The values in this table are calculated mean nearest-neighbour distance and band gap for 9 crystals that contain potassium, obtained with vdW-DF as implemented in SIESTA 5.4.2. Unlike the other columns, the mean atomic mass follows directly from each formula.

```
crystal                structure  mean atomic mass (u)  mean nearest-neighbour distance (Å)  band gap (eV)
RbKBrNO8                   I-4m2                 28.87                                1.780           0.00
CsRbK2Br2N2O16              C222                 30.85                                1.785           0.00
CsKBrNO8                   I-4m2                 32.83                                1.790           0.00
RbKGeF6                     P3m1                 34.58                                2.120           5.25
KTaO3           cubic perovskite                 53.61                                2.192           2.06
KLaHf2O6                   I-42m                 63.10                                2.221           3.66
CsK3I2Br2                 I4/mmm                 82.98                                3.464           3.90
CsRbK2I2Br2                I-4m2                 88.77                                3.474           3.92
CsRb2KI2Br2                I-4m2                 94.57                                3.535           3.88
```

Sorted by mean nearest-neighbour distance, the crystals stand in exactly the same order as sorted by mean atomic mass. CsRb2KI2Br2 has the largest mean nearest-neighbour distance, 3.535 Å, while RbKBrNO8 has the smallest, 1.780 Å. These results do not establish that every listed crystal can be synthesized. Some are known only from calculations.